**Minimum direct gap and electron affinity across films with (11-20) faces**

Tabulated are calculated minimum direct gap and electron affinity (PBE, VASP) for 10 films with (11-20) faces. Structures were relaxed beforehand with PBEsol.

| crystal | crystal structure | film | minimum direct gap (eV) | electron affinity (eV) |
|---|---|---|---|---|
| Pb2TeSe(11-20) | R-3m | 4.4 Å | 1.351 | 3.4 |
| InN(11-20) | wurtzite | 7.1 Å | 0.662 | 4.8 |
| Cd2TeSe(11-20) | R3m | 4.5 Å | 1.948 | 3.5 |
| Cd2SeS(11-20) | P3m1 | 10.5 Å | 1.589 | 4.3 |
| Si2Ge3Sn(11-20) | P3m1 | 6.1 Å, H-capped | 1.466 | 3.2 |
| GeSnTeSe(11-20) | R3m | 8.4 Å | 0.715 | 4.0 |
| Y2H2C(11-20) | P-3m1 | 7.3 Å | 0.207 | 2.3 |
| ZnSiN2(11-20) | P3m1 | 6.1 Å | 1.321 | 4.0 |
| Ge3C(11-20) | R3m | 3.6 Å | 0.755 | 4.1 |
| HgSe(11-20) | wurtzite | 4.3 Å | 1.413 | 4.0 |

Electron affinity and minimum direct gap show no clear relation in this table.